Using Quantum ESPRESSO 7.5 with LDA, net spin moment per atom and degree of spin polarisation near the Fermi level were computed for 10 crystals that contain manganese, and these values make up the table below. These values were computed on structures relaxed beforehand with r2SCAN.

| crystal | structure | net moment per atom (μB) | degree of spin polarisation (%) |
|---|---|---|---|
| MnCo | CsCl type | 2.00 | 81.74 |
| Mn2N | P-31m | 1.29 | 10.16 |
| MnCo2Pb | Heusler | 1.27 | 56.01 |
| MnCo2Sn | Heusler | 1.26 | 76.69 |
| Mn5Al4Ga | P4/mmm | 0.97 | 65.44 |
| MnCoPd6 | P4/mmm | 0.95 | 46.78 |
| MnCoPt6 | P4/mmm | 0.91 | 30.01 |
| MnIn2 | P4/mmm | 0.86 | 27.64 |
| MnGa2 | P4/mmm | 0.44 | 1.95 |
| MnAl2 | P4/mmm | 0.38 | 6.89 |

Next, set net spin moment per atom against degree of spin polarisation near the Fermi level. On the whole, the crystals with a larger net spin moment per atom are those with a higher degree of spin polarisation near the Fermi level. Mn2N runs against this trend. Its net spin moment per atom is larger than that of Mn5Al4Ga (1.29 μB against 0.97 μB), yet its degree of spin polarisation near the Fermi level is lower (10.16 % against 65.44 %). Reading down the column, MnCo has the largest net spin moment per atom, 2.00 μB, and MnAl2 the smallest, 0.38 μB.